## Calculated volume per atom, density and shear modulus of crystals of space group Pm that contain arsenic

Calculations with PET-OMat-S in UPET 0.3.1 give the volume per atom, density and shear modulus of the 10 crystals of space group Pm that contain arsenic listed below.

```
crystal        volume per atom (Å³)  density (g/cm³)  shear modulus (GPa)
AlBSbAs                        21.3            4.577                33.19
Al2Ga2Sb2AsP                   26.1            4.319                32.33
Al3As3N8                       12.1            4.102                73.48
Ga4SbAs2N                      21.6            5.433                36.78
Al5GaAs5P                      23.1            3.655                40.40
AlGaIn2Sb2As2                  29.9            5.003                25.30
AlGa3SbAs2P                    24.4            4.584                37.92
Al2Ga7InAs10                   24.3            4.799                36.26
AlGa5Sb3As2P                   26.3            4.856                33.54
AlGa3Sb2As2                    26.7            4.895                33.16
```

As a rule, though not without exceptions, a higher shear modulus goes with a smaller volume per atom in this table. Compare AlGa3SbAs2P with AlBSbAs: a higher shear modulus for AlGa3SbAs2P (37.92 GPa against 33.19 GPa) comes with a larger volume per atom (24.4 Å³ against 21.3 Å³).

Calculations of this kind do not show whether all of these crystals can be made. Some of them exist only on paper.